### Table of minimum direct gaps for crystals with the cubic perovskite structure

For 11 crystals with the cubic perovskite structure, this entry gives minimum direct gaps as obtained from LDA calculations in ABINIT 10.8.3. Relaxed structures served as input, obtained beforehand with PBEsol. Only the formula is needed for the mean atomic mass, which is therefore not a result of the calculations.

<table>
<tr><th>crystal</th><th>minimum direct gap (eV)</th><th>mean atomic mass (u)</th></tr>
<tr><td>SrTiO3</td><td>2.174</td><td>36.7</td></tr>
<tr><td>SrZrO3</td><td>3.542</td><td>45.4</td></tr>
<tr><td>BaTiO3</td><td>1.863</td><td>46.6</td></tr>
<tr><td>SrSnO3</td><td>2.040</td><td>50.9</td></tr>
<tr><td>BaZrO3</td><td>3.321</td><td>55.3</td></tr>
<tr><td>PbTiO3</td><td>1.595</td><td>60.6</td></tr>
<tr><td>SrHfO3</td><td>3.945</td><td>62.8</td></tr>
<tr><td>PbZrO3</td><td>2.361</td><td>69.3</td></tr>
<tr><td>SnPbO3</td><td>2.316</td><td>74.8</td></tr>
<tr><td>HfPbO3</td><td>2.399</td><td>86.7</td></tr>
<tr><td>CsPbBr3</td><td>1.391</td><td>116.0</td></tr>
</table>

The minimum direct gap ranges from 1.391 eV for CsPbBr3 to 3.945 eV for SrHfO3. No clear relation between mean atomic mass and minimum direct gap appears in this table.